Here we consider 9 crystals of three elements and report their densities of states near the Fermi level, which were calculated at the r2SCAN level with GPAW. The structures used here had previously been relaxed with PBE. The column for mean atomic mass is derived from the chemical formula rather than from the calculations.

```
crystal,structure,DOS within 0.2 eV of the Fermi level (states/eV per atom),mean atomic mass (u)
NiCuSn3,P3m1,0.464,95.7
LiHfGa,P-6m2,0.495,85.1
Co6WMo,P-6m2,0.648,79.2
Ru3GaC,Pm-3m,0.870,77.0
ZrTiSi4,F222,0.337,41.9
Al3NiCu,P3m1,0.191,40.6
InH2Cl,P6/mmm,0.143,38.1
Si2GeC,P-4m2,0.162,35.2
TiVSi4,F222,0.320,35.2
```

The density of states near the Fermi level ranges from 0.143 states/eV per atom for InH2Cl to 0.870 states/eV per atom for Ru3GaC. A higher mean atomic mass generally goes along with a higher density of states near the Fermi level in this set. An example of an exception is provided by NiCuSn3 and Ru3GaC. The mean atomic mass is higher for NiCuSn3 (95.7 u) than for Ru3GaC (77.0 u), but the density of states near the Fermi level is lower for NiCuSn3, at 0.464 states/eV per atom against 0.870 states/eV per atom.